**Crystals of space group Pm-3m that contain hydrogen and their lattice parameter a and density**

This table gives lattice parameter a and density for 7 crystals of space group Pm-3m that contain hydrogen. The values are not measured. They were calculated with LDA, using VASP. The column with the mean atomic mass was not calculated. It is obtained from the formula of each crystal.

| crystal | mean atomic mass (u) | a (Å) | density (g/cm³) |
|---|---|---|---|
| Na3SbH | 38.3 | 4.64 | 3.19 |
| Na3TeH | 39.5 | 4.61 | 3.34 |
| Na3HSe | 29.8 | 4.41 | 2.89 |
| Li3TeH | 29.9 | 4.08 | 3.65 |
| Li3HSe | 20.2 | 3.84 | 2.96 |
| Li3HS | 10.8 | 3.70 | 1.77 |
| AlH4 | 6.2 | 3.34 | 1.38 |

The lattice parameter a is largest for Na3SbH, at 4.64 Å, and smallest for AlH4, at 3.34 Å. The table shows a tendency for the lattice parameter a to increase with the mean atomic mass. Some crystals do not fit this tendency. The tendency does not hold for Na3TeH and Na3SbH. For Na3TeH, the mean atomic mass is 39.5 u and the lattice parameter a is 4.61 Å. For Na3SbH, they are 38.3 u and 4.64 Å. So Na3TeH has the higher mean atomic mass but the smaller lattice parameter a.